# Computed formation energy and mean nearest-neighbour distance for crystals of four elements

What follows are the calculated formation energy and mean nearest-neighbour distance of 11 crystals of four elements. The method was MACE-MPA-0+D3(BJ), and the program was MACE.

| crystal | structure | formation energy (eV/atom) | mean nearest-neighbour distance (Å) |
|---|---|---|---|
| NaLiNb2O6 | R3 | -2.63 | 1.969 |
| YSc2AlO6 | R3 | -3.59 | 1.995 |
| HfTiPb2O6 | I4mm | -2.64 | 2.075 |
| ZrTi3S5O3 | Amm2 | -1.95 | 2.088 |
| ScTaPb2O6 | P2_1/c | -2.58 | 2.134 |
| ZrTi3S6O2 | Amm2 | -1.76 | 2.166 |
| KLaHf2O6 | Amm2 | -3.54 | 2.190 |
| Ga4Te2SeS | Cm | -0.48 | 2.464 |
| Al4InSb4P | I-4 | -0.14 | 2.531 |
| MgBeCd2Te4 | Cm | -0.40 | 2.623 |
| In4Te2SeS | Cm | -0.38 | 2.707 |

The mean nearest-neighbour distance and the formation energy mostly move together. A larger mean nearest-neighbour distance usually comes with a higher formation energy. KLaHf2O6 and ZrTi3S5O3 go against this tendency. KLaHf2O6 has the larger mean nearest-neighbour distance, 2.190 Å against 2.088 Å. Yet its formation energy is lower, -3.54 eV/atom against -1.95 eV/atom. The mean nearest-neighbour distance of ZrTi3S6O2 is 2.166 Å, and that of KLaHf2O6 is 2.190 Å. These are nearly the same. The formation energy, -1.76 eV/atom against -3.54 eV/atom, is clearly not.